This brief covers 12 crystals that contain cadmium. Their transverse speed of sound, elastic constant C11 and mean nearest-neighbour distance were calculated with PET-OMAD-S, run in UPET.

```
crystal             transverse speed of sound (km/s)  C11 (GPa)  mean nearest-neighbour distance (Å)
AlGaCdS4 (I-4)                                   2.5         63                                 2.30
Mg2Zn2CdS5 (I-4m2)                               2.5        102                                 2.39
Mg2CdS3 (I-4m2)                                  2.4         86                                 2.46
Mg3CdTeS3 (P3m1)                                 2.1         73                                 2.50
ZnCdSe2 (R3m)                                    1.9         85                                 2.49
Cd2SeS (R3m)                                     1.7         81                                 2.55
Na6CdBr8 (Fm-3m)                                 1.7         35                                 2.88
Cd3TeS2 (I-4m2)                                  1.7         81                                 2.58
Ga4CdBi4S (R3m)                                  1.6         69                                 2.63
Cd3HgSe4 (P-43m)                                 1.5         62                                 2.64
MgIn4CdTe8 (F-43m)                               1.4         50                                 2.85
Cd2AsCl (R3m)                                    1.3         68                                 2.60
```

- Mg2Zn2CdS5 has the highest elastic constant C11 (102 GPa), while Na6CdBr8 has the lowest elastic constant C11 (35 GPa).
- The mean nearest-neighbour distance and the elastic constant C11 broadly run in opposite directions: crystals with a larger mean nearest-neighbour distance generally have a lower elastic constant C11.
- For Cd2SeS and AlGaCdS4 the order is different: Cd2SeS has the larger mean nearest-neighbour distance (2.55 Å versus 2.30 Å), while its elastic constant C11 (81 GPa) is higher than that of AlGaCdS4 (63 GPa).